### Calculated values: change in volume per atom, distance to the site's neighbours and density of states near the Fermi level of point defects in crystals that contain nitrogen

Listed here are 10 point defects in crystals that contain nitrogen together with their change in volume per atom, distance to the site's neighbours and density of states near the Fermi level. All values were obtained from PBEsol calculations carried out in VASP.

```
crystal  crystal structure                      defect  change in volume (%)  mean distance to neighbours (Å)  DOS within 0.4 eV of the Fermi level (states/eV per atom)
Sr2N                  R-3m                     14.3% B                  3.41                           2.7607                                                      0.512
B2AsN                   Pm                    16.7% Si                 28.31                           2.5314                                                      0.169
Ga4As3N                 Cm                    8.33% Ge                 -0.12                           2.4475                                                      0.131
WN                P6_3/mmc  Sn-doped, cell of 32 atoms                  1.40                           2.2594                                                      0.371
Ti7CN6                R-3m                    14.3% Zr                  4.07                           2.2512                                                      0.378
YSc2N3               P-3m1  Hf-doped, cell of 24 atoms                 -0.29                           2.2323                                                      0.088
ScTi3N4               Cmmm                       25% C                  1.72                           2.1391                                                      0.309
Ga3PN2              P6_3mc                     8.33% C                 -0.10                           1.9858                                                      0.065
AlGaAsN               P3m1                    12.5% Ge                  0.84                           1.9433                                                      0.132
Al4PN3                P3m1                     16.7% C                  0.96                           1.9396                                                      0.103
```

Across the table, the density of states near the Fermi level is usually higher where the change in volume per atom is larger. The tendency does not hold for B2AsN with 16.7% Si and Sr2N with 14.3% B: B2AsN with 16.7% Si has the larger change in volume per atom of the two, 28.31 % against 3.41 %, but its density of states near the Fermi level, 0.169 states/eV per atom, is lower than that of Sr2N with 14.3% B, 0.512 states/eV per atom. Among these crystals, Sr2N with 14.3% B shows the highest density of states near the Fermi level (0.512 states/eV per atom), while Ga3PN2 with 8.33% C shows the lowest (0.065 states/eV per atom).